I calculated the mean nearest-neighbour distance, work function and band gap of 8 films with (11-20) faces that contain arsenic with PBE in Quantum ESPRESSO 7.5, and the results are in the table below.

| crystal | crystal structure | film | mean nearest-neighbour distance (Å) | work function (eV) | band gap (eV) |
|---|---|---|---|---|---|
| B4AsPN2(11-20) | R3m | 4.5 Å | 1.624 | 5.274 | 0.0 |
| NiAs(11-20) | NiAs type | 5.5 Å | 2.356 | 4.816 | 0.0 |
| AlBAs2(11-20) | R3m | 5.6 Å | 2.168 | 4.949 | 0.0 |
| TiAs(11-20) | P6_3/mmc | 9.1 Å | 2.500 | 4.228 | 0.0 |
| La2Au2SnAs(11-20) | P-6m2 | 9.4 Å | 2.825 | 3.754 | 0.0 |
| BeGeAsP(11-20) | R3m | 5.7 Å | 2.231 | 5.392 | 0.0 |
| CoNiAs2(11-20) | P-3m1 | 5.4 Å | 2.307 | 4.865 | 0.0 |
| ScAlAs2(11-20) | R-3m | 5.7 Å | 2.612 | 4.123 | 0.0 |

On the whole, the mean nearest-neighbour distance tends to be smaller where the work function is larger. This does not hold for BeGeAsP(11-20) and B4AsPN2(11-20). Although BeGeAsP(11-20) has a larger work function, 5.392 eV against 5.274 eV, its mean nearest-neighbour distance of 2.231 Å is larger than the 1.624 Å of B4AsPN2(11-20). La2Au2SnAs(11-20) has the largest mean nearest-neighbour distance in the table, 2.825 Å, and B4AsPN2(11-20) the smallest, 1.624 Å.